**Crystals of space group C2/m: Debye temperature, band gap, Young's modulus and longitudinal speed of sound**

Using PBE in the unnamed plane-wave code, Debye temperature, band gap, Young's modulus and longitudinal speed of sound were calculated for 9 crystals of space group C2/m, and the table gives the results.

```
crystal     elastic Debye temperature (K)  band gap (eV)  Young's modulus (GPa)  longitudinal speed of sound (km/s)
Na2LiBi3S6                          244.8          1.433                     58                               3.737
KSn2BiO6                            309.2          1.888                     83                               4.827
Ba2LaSbO6                           316.9          3.741                    100                               5.083
Na2FeCoF6                           351.4          0.000                     59                               4.785
CaMg2AsN                            359.6          0.648                     63                               5.432
NaCuO2                              396.3          0.481                     79                               5.073
Al2Ga3InN6                          659.5          1.143                    298                               7.529
Si5C                                696.6          0.000                    181                               9.017
Ti6AlN7                             929.7          0.000                    450                               9.990
```

A tendency is clear: where the Debye temperature is higher, the longitudinal speed of sound is mostly higher too. Na2FeCoF6 runs against this: its Debye temperature is higher than that of KSn2BiO6 (351.4 K against 309.2 K), yet its longitudinal speed of sound, 4.785 km/s, is lower than the 4.827 km/s of KSn2BiO6. On average, the Debye temperature is 649.6 K for the 3 crystals that contain nitrogen and 385.9 K for the others.